### A data brief on crystals that contain cadmium: mean nearest-neighbour distances

We calculated the mean nearest-neighbour distances of 13 crystals that contain cadmium with SevenNet-0, using SevenNet 0.13.0. The results are summarized in the table. The mean atomic mass in the table follows from the chemical formula alone. Not all of these crystals have necessarily been made. Calculations like these cannot tell, and some exist only on paper.

\begin{tabular}{lrrr}
\hline
crystal & structure & mean atomic mass (u) & mean nearest-neighbour distance (Å) \\
\hline
CdCu2SiO4 & P-3m1 & 41 & 1.8947 \\
CaCdCo4O8 & F-43m & 37 & 1.9840 \\
CdSn4Te4S & R3m & 113 & 3.0711 \\
Zn2CdSeS2 & P3m1 & 64 & 2.4329 \\
Cd3HgS4 & Cm & 83 & 2.5785 \\
CdSnSe2 & R3m & 97 & 2.7379 \\
Cd5HgTe5Se & Cm & 123 & 2.8141 \\
Li6Ga5Cd & P3m1 & 42 & 2.6777 \\
Zn2Cd3Te4Se & I-4m2 & 106 & 2.7163 \\
Al2CdS4 & I-4 & 42 & 2.3157 \\
CdHg5Se6 & P1 & 132 & 2.5546 \\
AlGaCdTe4 & I-4 & 103 & 2.6928 \\
Al4CdCuO8 & F-43m & 29 & 1.9563 \\
\hline
\end{tabular}

The largest mean nearest-neighbour distance in the table belongs to CdSn4Te4S, at 3.0711 Å, and the smallest to CdCu2SiO4, at 1.8947 Å. On the whole, the mean atomic mass and the mean nearest-neighbour distance rise together: a higher mean atomic mass mostly goes with a larger mean nearest-neighbour distance. For CdHg5Se6 and CdSnSe2, the relation is reversed. The mean atomic mass of CdHg5Se6 is higher (132 u against 97 u), but its mean nearest-neighbour distance is smaller (2.5546 Å against 2.7379 Å).